Table of formation energy, density and density of states near the Fermi level for crystals that contain iridium

Calculated values (r2SCAN+rVV10, VASP 6.6.1) of the formation energy, density and density of states near the Fermi level for 8 crystals that contain iridium follow. The mean atomic mass is not a calculated result. It follows from the formula.

```
crystal     structure  formation energy (eV/atom)  density (g/cm³)  DOS within 0.2 eV of the Fermi level (states/eV per atom)  mean atomic mass (u)
CuIr           P4/mmm                       0.270             16.3                                                       1.47                127.88
NiIrRu2         P-6m2                       0.096             14.4                                                       0.98                113.26
IrRu3            Pmm2                      −0.047             15.1                                                       0.80                123.86
AgPt2IrMo4       Pmm2                      −0.106             14.7                                                       0.62                134.26
Co2NiIrGe4         Pm                      −0.210             10.0                                                       0.41                 82.41
HfTlIrRu        F-43m                      −0.377             16.6                                                       0.15                169.04
PtIrGe2        Pmn2_1                      −0.469             14.0                                                       0.14                133.14
HfInIrRu        F-43m                      −0.732             14.7                                                       0.11                146.65
```

Every crystal holds the same place whether sorted by formation energy or by density of states near the Fermi level.